Each row of the table is one of 9 crystals that contain hafnium. The columns give the effective hole mass, volume per atom and density. These are results of PBEsol calculations in VASP 6.6.1.

| crystal | hole mass (mₑ) | volume per atom (Å³) | density (g/cm³) |
|---|---|---|---|
| HfTi2SiO8 (Pm) | 1.8 | 10.226 | 5.8 |
| HfSi2C3 (P6_3mc) | 0.5 | 12.033 | 6.2 |
| HfSi2GeO8 (Pmm2) | 1.6 | 9.406 | 6.4 |
| MgHfO3 (Cmce) | 1.4 | 11.888 | 7.0 |
| Zr5HfN6O3 (Cm) | 1.1 | 11.877 | 7.1 |
| Sr3Hf2SnO9 (P4/mmm) | 1.3 | 13.637 | 7.2 |
| BaHfBi2O6 (R32) | 0.5 | 16.526 | 8.3 |
| HfTiPb2O6 (P4mm) | 0.5 | 13.277 | 9.2 |
| ZrHf5N8 (R-3m) | 0.6 | 13.027 | 10.0 |

- As a rule, a higher density goes with a larger volume per atom in this table.
- The tendency does not hold for Zr5HfN6O3 and HfSi2C3. The density of Zr5HfN6O3 is 7.1 g/cm³, that of HfSi2C3 is 6.2 g/cm³. The volume per atom of Zr5HfN6O3 is 11.877 Å³, that of HfSi2C3 is 12.033 Å³, so it is smaller for Zr5HfN6O3.
- Mean atomic mass in u, divided by volume per atom in Å³, gives the density up to a factor. This factor is 1.6605 for g/cm³.
- Split the table into two groups. The 3 crystals that contain silicon have a mean density of 6.1 g/cm³. The rest have a mean of 8.1 g/cm³.

Keep in mind that some of these crystals exist only on paper. The calculations do not show which of them can be made.